For 10 germanium-doped crystals, the table gives distance to the site's neighbours and maximum gap near the Fermi level as calculated with PBEsol in the unnamed plane-wave code.

```
crystal     crystal structure                                                                defect  mean distance to neighbours (Å)  max. gap near the Fermi level (eV)
Ta2O5                    Cmmm   Ge-doped, +0.8% biaxial strain in the (001) plane, cell of 42 atoms                            1.945                                 2.3
MgCu2SiSe4             Pmn2_1                                            Ge-doped, cell of 32 atoms                            2.396                                 0.6
K5CuSb2                  R-3m  Ge-doped, +1.2% biaxial strain in the (0001) plane, cell of 32 atoms                            2.300                                 0.3
AlGaIn2O6               P-6m2                                            Ge-doped, cell of 40 atoms                            1.970                                 1.6
RbKAs2F12                 P-1                                            Ge-doped, cell of 32 atoms                            1.808                                 5.3
AlInAsP                   R3m    Ge-doped, +3% biaxial strain in the (0001) plane, cell of 28 atoms                            2.556                                 0.7
SnS2                    Fd-3m                                            Ge-doped, cell of 48 atoms                            2.434                                 0.9
La3Au3Bi4               I-43d                                            Ge-doped, cell of 40 atoms                            2.655                                 0.4
Ba2In2O5                 Ima2                                            Ge-doped, cell of 36 atoms                            1.987                                 0.9
BeSnAs2                 I-42d                                            Ge-doped, cell of 32 atoms                            2.475                                 0.5
```

- The largest distance to the site's neighbours in the table belongs to Ge-doped La3Au3Bi4, 2.655 Å, the smallest to Ge-doped RbKAs2F12, 1.808 Å.
- Crystals with a larger distance to the site's neighbours mostly have a smaller maximum gap near the Fermi level.
- Ge-doped AlInAsP and Ge-doped K5CuSb2 run against this: Ge-doped AlInAsP has the larger distance to the site's neighbours (2.556 Å against 2.300 Å), yet its maximum gap near the Fermi level is larger (0.7 eV against 0.3 eV).